Calculated elastic constant C12, elastic constant C44, mean nearest-neighbour distance and elastic constant C11 of crystals of two elements

The table lists the elastic constant C12, elastic constant C44, mean nearest-neighbour distance and elastic constant C11 of 10 crystals of two elements, calculated with Tersoff in LAMMPS.

| crystal | structure | C12 (GPa) | C44 (GPa) | mean nearest-neighbour distance (Å) | C11 (GPa) |
|---|---|---|---|---|---|
| SiC | P6_3mc | 122.9 | 159.69 | 1.8710 | 485.54 |
| GaAs | zinc blende | 48.3 | 39.18 | 2.4477 | 123.88 |
| Si9Ge | R3m | 60.7 | 46.42 | 2.3555 | 176.48 |
| ZnO | wurtzite | 116.3 | 43.43 | 1.9711 | 212.39 |
| SiGe | zinc blende | 58.2 | 69.68 | 2.3996 | 142.48 |
| SiGe | P-6m2 | 53.5 | 49.70 | 2.3758 | 165.37 |
| SiGe | P6_3mc | 53.8 | 51.36 | 2.3907 | 165.41 |
| Si13Ge | R3m | 61.5 | 46.12 | 2.3544 | 176.91 |
| SiGe9 | R3m | 40.0 | 53.13 | 2.4327 | 160.59 |
| Si7Ge3 | R3m | 55.4 | 47.81 | 2.3693 | 172.59 |

Of all entries, GaAs reaches the largest mean nearest-neighbour distance with 2.4477 Å, while SiC stays at 1.8710 Å, the smallest value listed. Crystals with a higher elastic constant C11 mostly have a smaller mean nearest-neighbour distance. The tendency does not hold for SiGe (P6_3mc) and SiGe (P-6m2). With an elastic constant C11 of 165.41 GPa against 165.37 GPa, SiGe (P6_3mc) still has a mean nearest-neighbour distance of 2.3907 Å, which is larger than the 2.3758 Å of SiGe (P-6m2).